**Crystals of space group P3m1 that contain carbon: calculated elastic constant C12, maximum zone-centre phonon frequency without LO shift and mean nearest-neighbour distance**

Below are 17 crystals of space group P3m1 that contain carbon. For each one, UPET 0.3.1 calculations at the PET-OMAD-S level give the elastic constant C12, maximum zone-centre phonon frequency without LO shift and mean nearest-neighbour distance shown.

| crystal | C12 (GPa) | max. phonon at Γ, no LO shift (cm⁻¹) | mean nearest-neighbour distance (Å) |
|---|---|---|---|
| Ge7C | 49.23 | 610 | 2.272 |
| Si3Ge3SnC | 53.56 | 701 | 2.237 |
| Ta2VMoC2 | 125.61 | 686 | 2.113 |
| Sc2CS | 69.14 | 647 | 2.195 |
| NbGaC2 | 142.15 | 754 | 2.017 |
| NbMo2CN2 | 193.15 | 680 | 2.164 |
| HfMo2CN2 | 187.40 | 668 | 2.158 |
| Nb6WC2O5 | 124.06 | 669 | 2.195 |
| NbSi3C4 | 96.55 | 866 | 1.925 |
| HfV2CN2 | 169.04 | 681 | 2.094 |
| HfMoPC | 112.90 | 603 | 2.305 |
| Zr3Ta2MoC6 | 145.28 | 697 | 2.243 |
| ZrTa3Al2C2 | 84.25 | 672 | 2.348 |
| TaGaC2 | 142.22 | 772 | 2.022 |
| Ta2NbCN2 | 165.45 | 658 | 2.208 |
| Ta2NbSi3C6 | 113.45 | 805 | 1.958 |
| Nb6WP5C2 | 122.35 | 568 | 2.402 |

As the mean nearest-neighbour distance rises, the maximum zone-centre phonon frequency without LO shift tends to fall. Compare Zr3Ta2MoC6 and HfMo2CN2: the mean nearest-neighbour distance is 2.243 Å for Zr3Ta2MoC6 and 2.158 Å for HfMo2CN2, while the maximum zone-centre phonon frequency without LO shift is 697 cm⁻¹ and 668 cm⁻¹. So Zr3Ta2MoC6 has the larger mean nearest-neighbour distance but a higher maximum zone-centre phonon frequency without LO shift.

Whether all of these crystals can be made is a question these calculations do not answer. Some exist only on paper.